Mean nearest-neighbour distance and formation energy of crystals that contain selenium

The data set covers 17 crystals that contain selenium. For each of them it gives the mean nearest-neighbour distance and formation energy, calculated with PET-OMAD-S using UPET. Whether every crystal listed here can actually be made is not something these calculations show, and some are known only on paper.

| crystal | mean nearest-neighbour distance (Å) | formation energy (eV/atom) |
|---|---|---|
| Tl4TeSeC2 (R3m) | 2.402 | 0.833 |
| Ge4TeSe3 (R3m) | 2.651 | -0.193 |
| ZrHfSe4 (Cmmm) | 2.614 | -1.191 |
| LiAsSe2 (Cc) | 2.474 | -0.557 |
| Cd3TeSe2 (P2/m) | 2.836 | -0.378 |
| K8SeS3 (Pm-3m) | 3.196 | -1.085 |
| Cd8TeSe3S4 (Pm) | 2.565 | -0.559 |
| In4Te2SeS (Fmm2) | 2.825 | -0.327 |
| NbAg3Se4 (Imm2) | 2.504 | -0.226 |
| MgCdSeS (P3m1) | 2.516 | -0.951 |
| SnSe (rock salt) | 2.973 | -0.445 |
| In3AgSb2Se2 (P-4m2) | 2.695 | -0.194 |
| Cd2PbTe2Se (Imm2) | 2.782 | -0.326 |
| Na2BeSnSe4 (I-42m) | 2.432 | -0.693 |
| Ti5Se4 (I4/m) | 2.567 | -1.148 |
| KSeCN (Pbcm) | 1.772 | -0.295 |
| Ti5Se2S2 (C2/m) | 2.474 | -1.290 |

Between mean nearest-neighbour distance and formation energy there is no evident trend across the listed crystals. With mean nearest-neighbour distance values of 2.651 Å and 2.614 Å, Ge4TeSe3 and ZrHfSe4 are almost alike in this respect. Their formation energy, however, differs clearly, at -0.193 eV/atom and -1.191 eV/atom.